This table collects calculated volume per atom and density for 9 crystals of space group P3m1. The calculations were carried out in VASP 6.6.1 with rev-vdW-DF2. Unlike the other columns, the mean atomic mass comes straight from the formula rather than from the calculations.

```
crystal	volume per atom (Å³)	mean atomic mass (u)	density (g/cm³)
Si7GeC4	12.99	26.44	3.38
Al2CuGeS5	17.55	38.94	3.68
ZrMoS4	20.11	52.57	4.34
VMoTe2Se2	22.63	93.34	6.85
MoSnTe2S2	23.41	89.00	6.31
WSnTe2S2	23.59	103.64	7.30
Pt4Te6SeS	24.34	138.08	9.42
YInGe2Te5	30.15	109.67	6.04
Pb2SbAsTe5	32.05	138.79	7.19
```

The volume per atom ranges from 12.99 Å³ for Si7GeC4 up to 32.05 Å³ for Pb2SbAsTe5. There is a general tendency for the volume per atom to be larger where the mean atomic mass is higher. VMoTe2Se2 and MoSnTe2S2 are a case where the tendency fails, since VMoTe2Se2 has the higher mean atomic mass (93.34 u compared with 89.00 u) but a volume per atom that is smaller (22.63 Å³ compared with 23.41 Å³).